Results for crystals of two elements: density, volume per atom and Fermi velocity

For 11 crystals of two elements, I calculated the density, volume per atom and Fermi velocity with PBE as implemented in SIESTA. The results are collected in the following table. The column with the mean atomic mass is determined by the formula of each crystal rather than by the calculations.

```
crystal   structure  density (g/cm³)  volume per atom (Å³)  mean atomic mass (u)  mean Fermi velocity (×10⁵ m/s)
MgTi           R-3m              3.1                  19.3                  36.1                             2.6
CoMo2      fluorite              8.8                  15.7                  83.6                             3.2
Ta2Nb         P-3m1             13.8                  18.2                 151.6                             3.8
CuPt3    Cu3Au type             18.3                  14.7                 162.2                             3.9
TiAu         P4/nmm             11.8                  17.2                 122.4                             4.2
Hf2Au        I4/mmm             15.0                  20.4                 184.7                             4.9
NiMo3    Cu3Au type              9.9                  14.5                  86.6                             5.0
Cu2Pt         P-3m1             13.3                  13.4                 107.4                             8.2
In2Ag        P6/mmm              7.7                  24.3                 112.5                            11.5
CuAu2         P-3m1             15.4                  16.4                 152.5                            11.8
LiHg      CsCl type             10.0                  17.2                 103.8                            12.6
```

I obtain the highest Fermi velocity for LiHg, with 12.6 ×10⁵ m/s, and the lowest for MgTi, with 2.6 ×10⁵ m/s. In this table I see no clear relation between the mean atomic mass and the Fermi velocity. Ta2Nb and CuAu2 have nearly the same mean atomic mass (151.6 u and 152.5 u), but clearly different Fermi velocities (3.8 ×10⁵ m/s and 11.8 ×10⁵ m/s).